The minimum direct gap and maximum zone-centre phonon frequency without LO shift of crystals that contain arsenic

Calculated minimum direct gap and maximum zone-centre phonon frequency without LO shift are given for 6 crystals that contain arsenic. The calculations were done with rSCAN in GPAW. The mean atomic mass was not calculated here. It is given by the chemical formula alone.

| crystal | minimum direct gap (eV) | max. phonon at Γ, no LO shift (cm⁻¹) | mean atomic mass (u) |
|---|---|---|---|
| AlAs (wurtzite) | 2.25 | 366.98 | 51 |
| BAs (zinc blende) | 3.45 | 702.06 | 43 |
| LiZnAs (half-Heusler) | 1.19 | 333.19 | 49 |
| GaAs (wurtzite) | 0.92 | 272.34 | 72 |
| Al4AsP3 (I-42m) | 1.87 | 434.22 | 34 |
| GaAs (zinc blende) | 0.92 | 271.76 | 72 |

Crystals with a higher maximum zone-centre phonon frequency without LO shift mostly have a larger minimum direct gap as well. This is a tendency, not a strict rule. Against this tendency, the minimum direct gap of Al4AsP3 (1.87 eV) is smaller than that of AlAs (2.25 eV), although Al4AsP3 has a higher maximum zone-centre phonon frequency without LO shift (434.22 cm⁻¹ against 366.98 cm⁻¹). Of all entries, the maximum zone-centre phonon frequency without LO shift of BAs is highest (702.06 cm⁻¹). That of GaAs (zinc blende) is lowest (271.76 cm⁻¹).